### Calculated mean nearest-neighbour distance, formation energy and density of crystals of space group Im-3m

Calculations with r2SCAN-L, carried out in VASP, give the mean nearest-neighbour distance, formation energy and density of the 6 crystals of space group Im-3m listed below.

| crystal | mean nearest-neighbour distance (Å) | formation energy (eV/atom) | density (g/cm³) |
|---|---|---|---|
| HfV3Co4 | 2.5712 | -0.18 | 8.995 |
| V7Cu | 2.5739 | 0.06 | 6.644 |
| V7Ru | 2.5864 | -0.16 | 7.133 |
| V7Rh | 2.5870 | -0.17 | 7.156 |
| V7Pt | 2.5974 | -0.21 | 8.489 |
| Hf3VCo4 | 2.6902 | -0.36 | 11.387 |

On the whole, a larger mean nearest-neighbour distance goes with a lower formation energy in this table. V7Ru and HfV3Co4 run against this tendency: the mean nearest-neighbour distance of V7Ru is larger (2.5864 Å against 2.5712 Å), yet its formation energy is higher (-0.16 eV/atom against -0.18 eV/atom). Hf3VCo4 has the largest mean nearest-neighbour distance in the table, 2.6902 Å, and HfV3Co4 the smallest mean nearest-neighbour distance, 2.5712 Å.